This table covers 9 crystals of space group C2/c. The columns give lattice parameter c, density and lattice thermal conductivity at 300 K, calculated with r2SCAN in the unnamed plane-wave code.

```
crystal,c (Å),density (g/cm³),lattice thermal conductivity at 300 K (W/(m K))
LuBiO4,5.202,9.748,3.6
LaTaO4,5.153,7.687,3.8
YBiO4,5.238,7.593,4.0
ScTaO4,4.931,7.294,4.3
LaBiO4,5.333,7.670,4.5
LuTaO4,5.025,9.822,5.6
AsO2,5.030,5.669,7.1
SbO2,5.405,6.609,10.8
Sc2InN3,5.592,5.785,11.7
```

A higher density mostly goes with a lower lattice thermal conductivity at 300 K. Compare LuTaO4 and YBiO4. For LuTaO4, the density is 9.822 g/cm³, for YBiO4 it is 7.593 g/cm³. So the density of LuTaO4 is higher. But the lattice thermal conductivity at 300 K of LuTaO4, 5.6 W/(m K), is higher than that of YBiO4, 4.0 W/(m K).